The density and mean nearest-neighbour distance of 10 crystals of space group P2_13 were computed at the PET-OMat-S level with UPET 0.3.1. The table below collects the results. The mean atomic mass was not a result of the calculations. It followed directly from the formula.

```
crystal  mean atomic mass (u)  density (g/cm³)  mean nearest-neighbour distance (Å)
MnGe                       64            7.757                               2.4284
CoAsS                      55            6.338                               2.2986
AlPd                       67            7.525                               2.5701
BaPtAs                    136            8.488                               2.7739
BaPtGe                    135            8.313                               2.7204
HfSO                       76            8.156                               2.2450
SnSO                       56            5.652                               2.3184
BaPtBi                    180            9.026                               2.9149
OsSi                      109           13.156                               2.3723
PdSbSe                    102            7.703                               2.6648
```

- As a tendency, the mean nearest-neighbour distance was larger for crystals with a higher mean atomic mass.
- HfSO and MnGe did not follow this tendency. HfSO had the higher mean atomic mass of the two (76 u against 64 u), but its mean nearest-neighbour distance of 2.2450 Å was smaller than the 2.4284 Å of MnGe.
- A further case was recorded for OsSi and AlPd: although the mean atomic mass of OsSi (109 u) was higher than that of AlPd (67 u), the mean nearest-neighbour distance of OsSi (2.3723 Å) was smaller than that of AlPd (2.5701 Å).
- At 2.9149 Å, BaPtBi showed the largest mean nearest-neighbour distance of the table. HfSO showed the smallest mean nearest-neighbour distance, at 2.2450 Å.